Density of states near the Fermi level and formation energy across crystals that contain silicon

The table below lists 9 crystals that contain silicon with their density of states near the Fermi level and formation energy, all calculated with PBEsol in VASP.

| crystal | structure | DOS within 0.2 eV of the Fermi level (states/eV per atom) | formation energy (eV/atom) |
|---|---|---|---|
| Pd3Pt3Si2Ge | P-6 | 0.2 | −0.70 |
| ZrTaSi4 | F222 | 0.2 | −0.61 |
| CoNiIrSi6 | P3m1 | 0.2 | −0.54 |
| TiSi2 | I4/mmm | 0.8 | −0.47 |
| Zr2TaMoSi4 | Pmm2 | 0.5 | −0.45 |
| Fe3Si | P6_3/mmc | 1.2 | −0.31 |
| Na6SiSe | P-6m2 | 0.3 | −0.28 |
| Si5GeC4 | Imm2 | 0.1 | −0.01 |
| ZnCoSi2As2 | R3m | 0.5 | 0.03 |

Pd3Pt3Si2Ge sits at the low end with a formation energy of −0.70 eV/atom, and ZnCoSi2As2 at the high end with 0.03 eV/atom. I could not find a consistent link between the density of states near the Fermi level and the formation energy in these data.